### Table: distance to the site's neighbours and change in volume per atom of point defects in crystals that contain aluminium

This table covers 14 point defects in crystals that contain aluminium. It shows distance to the site's neighbours and change in volume per atom. These were computed with MACE-MPA-0, using MACE 0.3.16.

```
crystal    crystal structure                      defect  mean distance to neighbours (Å)  change in volume (%)
TiAlRu2               P4/mmm                      25% Ag                            2.715                 3.937
Al2PN                   P3m1                      25% Cd                            2.223                 1.855
AlN              zinc blende  Cd-doped, cell of 32 atoms                            2.184                 1.831
Al6SbAs4P               C222                    12.5% Te                            2.693                 1.470
MnAl2O4               spinel  Ga-doped, cell of 28 atoms                            2.025                 1.331
AlCo2Si2               P-3m1  Sn-doped, cell of 45 atoms                            2.479                 1.266
Y3Sc2AlN6               P2/m   C-doped, cell of 24 atoms                            2.386                 1.102
Al7Si                 P4/mmm  Cd-doped, cell of 64 atoms                            2.896                 1.094
HfAlPd          half-Heusler                      25% Ag                            2.739                 1.053
AlNi               CsCl type                    12.5% Ga                            2.508                 0.378
AlRu2Mo              Heusler  Ga-doped, cell of 32 atoms                            2.660                 0.155
MgAl                    R-3m  Ge-doped, cell of 32 atoms                            3.032                -0.096
AlGa4N5                  R3m  Si-doped, cell of 40 atoms                            1.802                -0.866
MnAl2Cu               P4/mmm  Co-doped, cell of 32 atoms                            2.630                -0.936
```

Is change in volume per atom related to distance to the site's neighbours in this table? Not in any clear way.